Below are 6 mercury-doped crystals. For each, distance to the site's neighbours and substitution energy were calculated with PBEsol, using the unnamed code.

| crystal | crystal structure | defect | mean distance to neighbours (Å) | substitution energy (eV) |
|---|---|---|---|---|
| Al5In3P8 | Cm | Hg-doped, cell of 32 atoms | 2.5151 | 2.1 |
| GaInSe2 | – | Hg-doped, sheet, cell of 32 atoms | 2.7272 | 1.2 |
| La2MgZn3Al4 | P-4m2 | Hg-doped, cell of 30 atoms | 2.6580 | 0.2 |
| BeCdGe2P4 | I-4 | Hg-doped, cell of 40 atoms | 2.4806 | 0.3 |
| SrGa2Au2 | Cmme | Hg-doped, cell of 30 atoms | 2.8031 | 0.6 |
| AlGaIn2Sb3As | Cm | Hg-doped, cell of 32 atoms | 2.7170 | 0.7 |

- The distance to the site's neighbours is largest for Hg-doped SrGa2Au2 (2.8031 Å) and smallest for Hg-doped BeCdGe2P4 (2.4806 Å).
- The distance to the site's neighbours varies without clear relation to the substitution energy.
- 3 crystals contain gallium. Their mean distance to the site's neighbours is 2.7491 Å. For the others it is 2.5512 Å.

Conditions: neutral defects, with atoms exchanged with the pure elements.